For 10 crystals of space group P-43m that contain platinum, the formation energy and lattice parameter a were calculated with PBEsol, using the unnamed plane-wave code. The results are gathered in the table below.

```
crystal      formation energy (eV/atom)  a (Å)
Y3ScPt4Bi4                        -1.03  6.601
Y4Pt4GeSn3                        -1.01  6.519
Y4Pt4Ge3Sn                        -0.94  6.421
Ga3In5Pt4                         -0.48  6.219
Zr4PdPt3Ge4                       -0.98  6.123
Hf4PdPt3Ge4                       -0.93  6.099
Pt4Si3Ge5                         -0.39  5.913
Ti4PdPt3Ge4                       -0.84  5.911
Ti4Pt4SiGe3                       -0.92  5.900
Ti4Pd3PtGe4                       -0.72  5.894
```

The lattice parameter a and the formation energy tend to move in opposite directions: where the lattice parameter a is larger, the formation energy is mostly lower. The tendency is not without exceptions. Compare Ga3In5Pt4 with Ti4Pt4SiGe3: the lattice parameter a of Ga3In5Pt4, 6.219 Å, is larger than the 5.900 Å of Ti4Pt4SiGe3, and yet the formation energy of Ga3In5Pt4, -0.48 eV/atom, is higher than that of Ti4Pt4SiGe3, -0.92 eV/atom. A similar lattice parameter a does not mean a similar formation energy. Pt4Si3Ge5 (5.913 Å) and Ti4Pd3PtGe4 (5.894 Å) show this, with formation energies of -0.39 eV/atom and -0.72 eV/atom. Of all the crystals listed, Pt4Si3Ge5 has the highest formation energy, at -0.39 eV/atom. The lowest formation energy belongs to Y3ScPt4Bi4, at -1.03 eV/atom.